### Computed surface energy and mean nearest-neighbour distance of films with (010) faces

Each row of the table is one of 8 films with (010) faces, and the columns give the surface energy and mean nearest-neighbour distance. All values come from calculations with PET-MAD-S 1.6+D3(BJ), run in UPET.

```
crystal       crystal structure    film  surface energy (J/m²)  mean nearest-neighbour distance (Å)
ScInN2(010)              Pna2_1  10.6 Å                  1.821                                2.077
ZrHfO4(010)              P2_1/m   6.9 Å                  1.738                                1.989
CaC2(010)                  C2/c   6.1 Å                  1.098                                1.660
Cd5HgS6(010)                 Cm  18.9 Å                  0.576                                2.503
In3Sb2P(010)               Imm2  20.1 Å                  0.566                                2.641
Cd4SeS3(010)                 Cm   8.5 Å                  0.499                                2.494
InAgS2(010)              Pna2_1   4.1 Å                  0.484                                2.410
NaBiS2(010)                Fdd2  11.6 Å                  0.453                                2.658
```

ScInN2(010) has the highest surface energy in this set, 1.821 J/m², while NaBiS2(010) has the lowest, 0.453 J/m². Looking at the surface energy and the mean nearest-neighbour distance side by side, one tends to fall as the other rises. Not every pair follows the trend. ScInN2(010), whose surface energy is higher than that of CaC2(010) (1.821 J/m² versus 1.098 J/m²), has a mean nearest-neighbour distance of 2.077 Å, which is larger than the 1.660 Å found for CaC2(010).